**Crystals of space group C2/m and their computed Young's modulus, transverse speed of sound and Poisson's ratio**

We computed Young's modulus, transverse speed of sound and Poisson's ratio with MACE-MPA-0 in MACE for 13 crystals of space group C2/m, and the table gives the results.

| crystal | Young's modulus (GPa) | transverse speed of sound (km/s) | Poisson's ratio |
|---|---|---|---|
| K4AgAuBi2 | 21.80 | 1.295 | 0.298 |
| Al2NiS4 | 48.90 | 2.266 | 0.393 |
| CdCu2SnO4 | 81.51 | 2.250 | 0.354 |
| Mg4ZnS5 | 112.93 | 3.855 | 0.241 |
| ScMnAu4 | 120.85 | 1.825 | 0.334 |
| V3IrO8 | 215.98 | 3.622 | 0.329 |
| TaNb2CN2 | 217.17 | 2.775 | 0.391 |
| Ni5Pd | 220.49 | 2.981 | 0.317 |
| Y3Sc2AlN6 | 282.38 | 4.739 | 0.242 |
| HfTi2SiO8 | 298.16 | 4.527 | 0.269 |
| W2Mo5 | 330.67 | 3.122 | 0.332 |
| NbW4Mo | 350.27 | 2.904 | 0.326 |
| ZrNb5C6 | 451.09 | 4.894 | 0.265 |

Of all entries, ZrNb5C6 has the highest Young's modulus, at 451.09 GPa, and K4AgAuBi2 the lowest, at 21.80 GPa. The Young's modulus and the transverse speed of sound move in the same direction for most of these crystals, with a higher Young's modulus generally meaning a higher transverse speed of sound. The tendency does not hold for NbW4Mo compared with Mg4ZnS5. Although the Young's modulus of NbW4Mo is higher, at 350.27 GPa against 112.93 GPa, its transverse speed of sound of 2.904 km/s is lower than the 3.855 km/s of Mg4ZnS5. A further counterexample: ScMnAu4 has a higher Young's modulus than Al2NiS4, 120.85 GPa compared with 48.90 GPa, and still its transverse speed of sound (1.825 km/s) is lower than that of Al2NiS4 (2.266 km/s). If we split the table, the 3 crystals that contain niobium average 339.51 GPa in Young's modulus, the remaining ones 173.37 GPa.